Crystals of space group Pnma: minimum optical phonon frequency, volume per atom and formation energy

We calculated the minimum optical phonon frequency, volume per atom and formation energy of 8 crystals of space group Pnma with PBEsol, using the unnamed plane-wave code, and list them in the table.

```
crystal  min. optical phonon at Γ (cm⁻¹)  volume per atom (Å³)  formation energy (eV/atom)
Li3PO4                              90.8                  9.83                      -2.459
YAlO3                              128.1                 10.13                      -3.428
TiSi                               170.8                 14.50                      -0.855
YCuS2                               33.2                 19.46                      -1.394
BaZrS3                              50.7                 23.53                      -1.914
TlAgTe                              24.4                 26.82                      -0.168
Ca3GeS                              37.9                 26.89                      -1.195
TlHgTe                             -58.1                 28.93                      -0.118
```

Among these crystals, YAlO3 has the lowest formation energy, -3.428 eV/atom, and TlHgTe the highest, -0.118 eV/atom. On the whole, the volume per atom is larger where the formation energy is higher, although the rule is not strict. TiSi and BaZrS3 provide a counterexample. The formation energy of TiSi is higher (-0.855 eV/atom against -1.914 eV/atom), but the volume per atom of TiSi is smaller (14.50 Å³ against 23.53 Å³). In the table of phonon frequencies, a negative entry stands for an imaginary frequency, and such a frequency tells us that the structure is not stable in this form.